Films that contain copper: electron affinity, surface energy and ionisation energy

Calculated with PBEsol in Quantum ESPRESSO, the electron affinity, surface energy and ionisation energy of 10 films that contain copper are listed here.

```
crystal           crystal structure    film  electron affinity (eV)  surface energy (J/m²)  ionisation energy (eV)
Cu2NCl(100)                      C2   9.5 Å                     5.6                    0.7                   5.703
NbCuO3(11-20)                  R-3c  10.3 Å                     4.8                    0.7                   5.675
CuAgO(100)                   P4_322  13.2 Å                     5.4                    0.8                   5.424
Cu3AuO2(0001)                  R-3m  11.6 Å                     5.0                    0.5                   5.087
In2CuPS2(100)                 I-4m2   8.0 Å                     4.5                    0.6                   4.843
CdCu2SnO4(010)                 C2/m   6.5 Å                     4.7                    0.8                   4.808
Ga2CuAgO4(11-20)              P-6m2   7.5 Å                     4.3                    1.1                   4.709
CuI(10-10)                 wurtzite   3.6 Å                     2.8                    0.2                   4.621
SrCu2O3(100)                   Pmmn   7.9 Å                     4.3                    0.9                   4.324
CaCuP(11-20)               P6_3/mmc   4.0 Å                     2.9                    1.2                   3.839
```

The ionisation energy is highest for Cu2NCl(100) and lowest for CaCuP(11-20). Broadly, electron affinity rises with ionisation energy. The tendency fails for NbCuO3(11-20) and CuAgO(100): ionisation energy 5.675 eV against 5.424 eV, electron affinity 4.8 eV against 5.4 eV. The crystal with the higher ionisation energy, NbCuO3(11-20), has the smaller electron affinity.